How point defects in crystals that contain bismuth compare in change in volume per atom and distance to the site's neighbours

None of the numbers below were measured. The change in volume per atom and distance to the site's neighbours of these 13 point defects in crystals that contain bismuth were calculated with PBEsol in GPAW.

| crystal | crystal structure | defect | change in volume (%) | mean distance to neighbours (Å) |
|---|---|---|---|---|
| Bi3SbTe4Se2 | Cm | 25% As | −5.1 | 2.834 |
| PtBi | NiAs type | 25% Sn | −2.7 | 2.816 |
| Rh2Bi | antifluorite | Al-doped, cell of 24 atoms | −2.5 | 2.509 |
| PdBi | NiAs type | 25% Sb | −2.2 | 2.783 |
| Rh3Bi2S2 | C2/m | 25% Sn | −1.4 | 2.810 |
| AlInBiAs | R3m | 14.3% Se | −1.1 | 2.650 |
| GaCu2Bi | P-6m2 | Sb-doped, cell of 32 atoms | −0.8 | 2.614 |
| In5BiSb4 | Imm2 | 25% Se | −0.6 | 2.753 |
| Cs2AgBiF6 | Fm-3m | In-doped, cell of 40 atoms | 2.1 | 2.549 |
| Li3Bi | Fm-3m | 2.08% In | 2.2 | 3.027 |
| Bi2Sb2Te3Se3 | C2/m | I-doped, cell of 30 atoms | 2.5 | 3.185 |
| AlGaBiAs | R3m | Pb-doped, cell of 28 atoms | 2.5 | 2.883 |
| LaFe2BiO6 | R3 | 25% Ti | 3.7 | 1.960 |

In this set, the change in volume per atom does not follow the distance to the site's neighbours in any obvious way. Averaged over the 3 crystals that contain antimony, the distance to the site's neighbours is 2.924 Å. Averaged over all the others, it is 2.660 Å.